Calculations with r2SCAN in the unnamed plane-wave code gave the density of states near the Fermi level, defect formation energy and maximum shift of a host atom of 8 point defects in crystals that contain barium, which are listed in the table.

```
crystal     crystal structure                                                defect  DOS within 0.4 eV of the Fermi level (states/eV per atom)  defect formation energy (eV)  max. shift of a host atom (Å)
BaCuAs               P6_3/mmc                   As-on-Cu antisite, cell of 24 atoms                                                      0.162                          0.01                            0.2
Ba2Sr7                  P-3m1  Sr vacancy (next to 3 Ba and 5 Sr), cell of 35 atoms                                                      1.457                          0.94                            0.3
BaGa6Ir                P4/mmm           Ga vacancy (next to 5 Ga), cell of 31 atoms                                                      0.424                          1.28                            0.1
BaAl2             cubic Laves                          Ba vacancy, cell of 23 atoms                                                      0.501                          1.40                            0.2
BaHfAs2                  R-3m                   Hf-on-Ba antisite, cell of 28 atoms                                                      0.251                          2.38                            0.1
BaSi2               CdI2 type                     Ba interstitial, cell of 55 atoms                                                      0.347                          5.44                            0.9
Ba3Ti2TaO9              P-3m1   O vacancy (next to 1 Ta and 1 Ti), cell of 29 atoms                                                      0.295                          6.71                            0.1
Ba2MoO4                I4/mmm                      B interstitial, cell of 36 atoms                                                      0.357                          7.21                            0.2
```

The defect formation energy was highest for the B interstitial in Ba2MoO4 and lowest for the As-on-Cu antisite in BaCuAs, with values of 7.21 eV and 0.01 eV. Across these crystals, the defect formation energy and the maximum shift of a host atom varied without any clear relation to each other. Each defect was neutral, and its energy was referenced to the pure elements with which atoms were exchanged.